# Crystals that contain arsenic: densities of states near the Fermi level

The calculations cover 10 crystals that contain arsenic. They were run with AM05 in SIESTA. The table collects the resulting densities of states near the Fermi level. Before these calculations, all structures had been relaxed with PBE. The mean atomic mass is not a calculated result. It follows directly from the formula.

\begin{tabular}{lrr}
\hline
crystal & mean atomic mass (u) & DOS within 0.2 eV of the Fermi level (states/eV per atom) \\
\hline
BaMn2As2 (I4/mmm) & 79.4 & 0.76 \\
NaMnAs (P4/nmm) & 50.9 & 0.69 \\
Mo6SnAs (Pm-3) & 96.2 & 0.59 \\
CoAsO3 (P4mm) & 36.4 & 0.59 \\
GaMo6As (Pm-3) & 90.0 & 0.46 \\
WMo4As3P2 (Cm) & 85.4 & 0.46 \\
TaAs2 (I4/mmm) & 110.3 & 0.46 \\
Pd3Pb2As (R-3m) & 134.8 & 0.35 \\
AlGaAsN (P3m1) & 46.4 & 0.10 \\
YInAs2N4 (P-4m2) & 51.2 & 0.07 \\
\hline
\end{tabular}

Of all crystals in the table, BaMn2As2 has the highest density of states near the Fermi level, at 0.76 states/eV per atom. The lowest density of states near the Fermi level belongs to YInAs2N4, at 0.07 states/eV per atom. The mean atomic mass and the density of states near the Fermi level show no clear relation in this table. For NaMnAs and YInAs2N4, the mean atomic mass nearly matches, at 50.9 u and 51.2 u. The density of states near the Fermi level clearly does not, at 0.69 states/eV per atom and 0.07 states/eV per atom.